For 17 crystals of space group I-4, the volume per atom and Debye temperature given here were obtained from calculations with MACE-MPA-0, performed in MACE 0.3.16.

```
crystal      volume per atom (Å³)  elastic Debye temperature (K)
ZrWS4                      26.643                            108
Ag2ReTcO8                  15.282                            157
In2CdSe4                   30.607                            172
Tl2CuAgS4                  24.563                            178
ZnAg2SiSe4                 24.927                            186
La8Sn5Pb                   33.710                            190
BeCdSnPbAs4                26.429                            206
Ga4SiGeSe2                 24.074                            240
AlAgSiS4                   22.443                            283
Al2AsPO8                   16.896                            384
YAlIn2N4                   15.087                            396
SiGeSn2O8                  10.410                            432
AlPO4                      16.383                            434
Mg4SiGeO8                  12.155                            525
Hf2SiGeO8                  10.254                            536
ZrHfGe2O8                  10.715                            543
HfSi2SnO8                   9.998                            547
```

As a rule, though with some deviations, the crystals whose volume per atom is larger are those whose Debye temperature is lower. One deviation concerns BeCdSnPbAs4 and Ag2ReTcO8. The volume per atom is larger for BeCdSnPbAs4, at 26.429 Å³ against 15.282 Å³, but the Debye temperature of BeCdSnPbAs4, 206 K, is higher than that of Ag2ReTcO8, 157 K.

Taken as a group, the 3 crystals that contain hafnium reach a mean Debye temperature of 542 K. The mean for the rest of the table is 278 K. The Debye temperature ranges from 108 K for ZrWS4 to 547 K for HfSi2SnO8.